## Films that contain arsenic compared by minimum direct gap and ionisation energy

The table lists minimum direct gap and ionisation energy for 9 films that contain arsenic. All values were calculated with PBE in GPAW 26.7.0.

```
crystal             crystal structure                    film  minimum direct gap (eV)  ionisation energy (eV)
Ga5Sb4As(100)                    Imm2                   6.5 Å                      0.4                    4.70
Al2GaSb2As(11-20)                P3m1                   4.3 Å                      1.5                    5.17
AlGa3SbAs3(11-20)                P3m1                   6.2 Å                      0.6                    5.13
Mg2Sn2SbAs3(11-20)                  –  9 Å, Sb at the surface                      0.5                    4.84
In4SbAsP2(010)                     Cm                   4.4 Å                      1.7                    5.15
Ga6AsP5(100)                       C2                  17.6 Å                      1.1                    5.18
Al2Ga3As5(11-20)                  R3m                   4.1 Å                      1.8                    5.40
AlGa2As3(100)                   I-4m2                   6.1 Å                      0.8                    5.14
AlGaSbAs(11-20)                   R3m                   6.4 Å                      0.4                    4.93
```

No crystal in the table exceeds Al2Ga3As5(11-20) in ionisation energy, at 5.40 eV. None falls below Ga5Sb4As(100), at 4.70 eV. Sort the rows by ionisation energy, and the minimum direct gap mostly rises along with it. Compare Ga6AsP5(100) with In4SbAsP2(010). The ionisation energy is 5.18 eV for Ga6AsP5(100) and 5.15 eV for In4SbAsP2(010). The minimum direct gap is 1.1 eV and 1.7 eV. So Ga6AsP5(100) has the higher ionisation energy and yet the smaller minimum direct gap. In4SbAsP2(010) and AlGa2As3(100) have nearly the same ionisation energy, 5.15 eV and 5.14 eV. Their minimum direct gap differs clearly, 1.7 eV against 0.8 eV. The mean ionisation energy is 4.99 eV for the 6 crystals that contain antimony, and 5.24 eV for the rest.